The table below lists the maximum atomic spin moment, mean nearest-neighbour distance and formation energy I have calculated so far for 9 crystals of three elements, using PBE in VASP.

| crystal | max. spin moment of an atom (μB) | mean nearest-neighbour distance (Å) | formation energy (eV/atom) |
|---|---|---|---|
| Mn2ZnS4 (spinel) | 2.0 | 2.329 | -0.6039 |
| CeAsO (P4/nmm) | 0.6 | 2.370 | -2.1194 |
| TiNbS4 (P-4m2) | 0.6 | 2.446 | -0.7824 |
| MnCdS2 (R3m) | 4.3 | 2.455 | -0.5775 |
| Co2NiCu (P-6m2) | 1.7 | 2.477 | 0.0733 |
| MgVP2 (P6_3/mmc) | 0.7 | 2.484 | -0.5188 |
| Co3Ni2Ru (P-3m1) | 1.7 | 2.498 | 0.0964 |
| CoNi9Pt2 (P4/mmm) | 1.9 | 2.517 | -0.0424 |
| FeRuSb4 (P2/m) | 1.0 | 2.590 | -0.1280 |

I find the highest formation energy for Co3Ni2Ru, at 0.0964 eV/atom, and the lowest formation energy for CeAsO, at -2.1194 eV/atom. Broadly, a crystal with a higher formation energy also has a larger mean nearest-neighbour distance in these results. I note an exception in Co2NiCu compared with FeRuSb4: its formation energy is higher (0.0733 eV/atom versus -0.1280 eV/atom), while its mean nearest-neighbour distance is smaller (2.477 Å versus 2.590 Å). The 3 crystals that contain cobalt have a mean formation energy of 0.0424 eV/atom, while the others average -0.7883 eV/atom.